Computed minimum direct gaps for crystals that contain vanadium

The minimum direct gaps reported here for 12 crystals that contain vanadium are calculated values. They were obtained with GPAW, using PBE. The crystal structures were relaxed beforehand with PBEsol. Unlike the other columns, the mean atomic mass is not obtained from the calculations but from the formula of each crystal.

```
crystal          mean atomic mass (u)  minimum direct gap (eV)
LiVO3 (R-3)                        21                      2.6
VPO5 (Cc)                          23                      1.7
VPO5 (C2/c)                        23                      1.3
V3Al3N8 (Pm)                       25                      0.9
V2O5 (Pmmn)                        26                      2.0
VBS4 (I-4)                         32                      0.6
TaV2PO10 (P4)                      34                      1.5
TaNbV2O10 (P4)                     38                      1.8
TaV2SbO10 (P4)                     40                      2.3
LuVO4 (I4_1/a)                     48                      2.5
BiVO4 (P4/nbm)                     54                      1.3
VCu3Se4 (P-43m)                    70                      1.2
```

The mean atomic mass does not follow the minimum direct gap in any clear way for these crystals. When the crystals are divided according to whether they contain oxygen, the mean minimum direct gap is 1.9 eV for the 9 that do and 0.9 eV for those that do not.

Calculations of this kind do not show whether all of these crystals can be made, and some of them exist only on paper.